Listed below are 11 arsenic vacancies together with their maximum shift of a host atom, outward shift of the neighbours and defect formation energy. These values were obtained from PBE calculations in VASP 6.6.1.

| crystal | crystal structure | defect | max. shift of a host atom (Å) | mean outward shift of neighbours (Å) | defect formation energy (eV) |
|---|---|---|---|---|---|
| NiAs | NiAs type | As vacancy, cell of 31 atoms | 0.161 | 0.15 | 0.8 |
| Zr5Bi3As | P6_3/mcm | As vacancy, cell of 35 atoms | 0.203 | -0.15 | 1.3 |
| Ni2SbAs | P-6m2 | As vacancy, cell of 31 atoms | 0.238 | 0.20 | 1.5 |
| AlGa3As2N2 | P3m1 | As vacancy (next to 3 Al and 1 Ga), cell of 31 atoms | 0.343 | -0.27 | 1.7 |
| Ga2In2SbAs3 | Cm | As vacancy (site 3 of 3), cell of 31 atoms | 1.138 | -0.19 | 2.0 |
| In4As3P | P3m1 | As vacancy (site 2 of 3), cell of 31 atoms | 0.155 | -0.15 | 2.3 |
| Ga4SbAs3 | R3m | As vacancy (site 1 of 3), cell of 31 atoms | 1.370 | -0.38 | 2.3 |
| EuAgAs | P6_3/mmc | As vacancy, cell of 23 atoms | 0.281 | -0.28 | 2.7 |
| Ga4As3P | P-43m | As vacancy, cell of 31 atoms | 0.246 | -0.23 | 3.2 |
| Al3GaSb3As | R3m | As vacancy, cell of 31 atoms | 0.907 | -0.17 | 3.3 |
| Al2GaAs2P | P3m1 | As vacancy (next to 4 Al), +1.5% biaxial strain in the (0001) plane, cell of 23 atoms | 0.458 | -0.18 | 3.8 |

The data indicate that maximum shift of a host atom and outward shift of the neighbours tend to move in opposite directions. A larger maximum shift of a host atom is mostly accompanied by a smaller outward shift of the neighbours. One exception is the As vacancy in Ga2In2SbAs3, compared with the As vacancy in EuAgAs. Although the maximum shift of a host atom of the As vacancy in Ga2In2SbAs3 is larger (1.138 Å against 0.281 Å), its outward shift of the neighbours (-0.19 Å) is larger than that of the As vacancy in EuAgAs (-0.28 Å).

The results for the As vacancy in Al3GaSb3As and the As vacancy in Ga4As3P do not follow the tendency either. The As vacancy in Al3GaSb3As shows the larger maximum shift of a host atom of the two (0.907 Å compared with 0.246 Å), whereas its outward shift of the neighbours, at -0.17 Å, is larger than the value of -0.23 Å obtained for the As vacancy in Ga4As3P. A mean outward shift of the neighbours of -0.24 Å is obtained for the 6 crystals that contain gallium, against -0.05 Å for all others. The outward shift of the neighbours ranges from -0.38 Å for the As vacancy in Ga4SbAs3 to 0.20 Å for the As vacancy in Ni2SbAs.

The energies listed are for neutral defects, where atoms are exchanged with the pure elements.